Here are 6 films that contain indium. For each one the table gives the maximum atomic spin moment and density of states near the Fermi level. These are calculated values, from PBE runs in Quantum ESPRESSO.

| crystal | crystal structure | film | max. spin moment of an atom (μB) | DOS within 0.2 eV of the Fermi level (states/eV per atom) |
|---|---|---|---|---|
| TiInAs2(11-20) | P3m1 | 8.4 Å | 0.22 | 0.621 |
| InNi3(111) | Cu3Au type | 8.6 Å | 0.33 | 1.128 |
| TiIn(11-20) | WC type | 4.6 Å | 0.70 | 0.848 |
| Ti9In2Sn(0001) | – | 7 Å, In at the surface | 0.78 | 1.231 |
| ZrMnInAu(110) | P4mm | 7.4 Å | 3.70 | 0.888 |
| MnInNi2(110) | Heusler | 6.4 Å | 3.71 | 0.740 |

The largest maximum atomic spin moment belongs to MnInNi2(110), with 3.71 μB. The smallest maximum atomic spin moment belongs to TiInAs2(11-20), with 0.22 μB. Do not look for a pattern between maximum atomic spin moment and density of states near the Fermi level here. The table shows none. The mean maximum atomic spin moment is 0.57 μB for the 3 crystals that contain titanium, and 2.58 μB for the rest.